This entry covers 14 crystals that contain nickel. Their density of states near the Fermi level and Fermi velocity were calculated with revPBE, using GPAW. The geometries used here come from an earlier relaxation with PBEsol. The mean atomic mass is given for reference. It follows from the formula alone.

| crystal | structure | DOS within 0.2 eV of the Fermi level (states/eV per atom) | mean Fermi velocity (×10⁵ m/s) | mean atomic mass (u) |
|---|---|---|---|---|
| NiB | Cmcm | 0.283 | 4.793 | 34.8 |
| Ni2SeO | P4/mmm | 0.797 | 4.461 | 53.1 |
| FeCoNiPd | Pmmm | 0.661 | 3.420 | 70.0 |
| NiPd | P-3m1 | 1.897 | 2.092 | 82.6 |
| Fe2CoNi | P4/mmm | 1.146 | 2.467 | 57.3 |
| TiNi | WC type | 1.361 | 2.173 | 53.3 |
| Ni3Pd | P-6m2 | 2.002 | 1.979 | 70.6 |
| AlNiRu2 | Heusler | 1.127 | 2.730 | 72.0 |
| Zr2NiPt | P4/mmm | 1.111 | 3.989 | 109.1 |
| MnFeNiPd | P3m1 | 1.248 | 2.715 | 69.0 |
| MnNiAsBr | P3m1 | 0.486 | 2.782 | 67.1 |
| NiSi2 | CdI2 type | 0.289 | 9.653 | 38.3 |
| NiPtRu2 | P4/mmm | 1.657 | 3.064 | 114.0 |
| MnNi2Sn | Heusler | 0.645 | 4.511 | 72.8 |

In this table, the Fermi velocity tends to be lower where the density of states near the Fermi level is higher. Ni2SeO has a higher density of states near the Fermi level than MnNiAsBr, at 0.797 states/eV per atom against 0.486 states/eV per atom. Yet its Fermi velocity is higher, at 4.461 ×10⁵ m/s against 2.782 ×10⁵ m/s.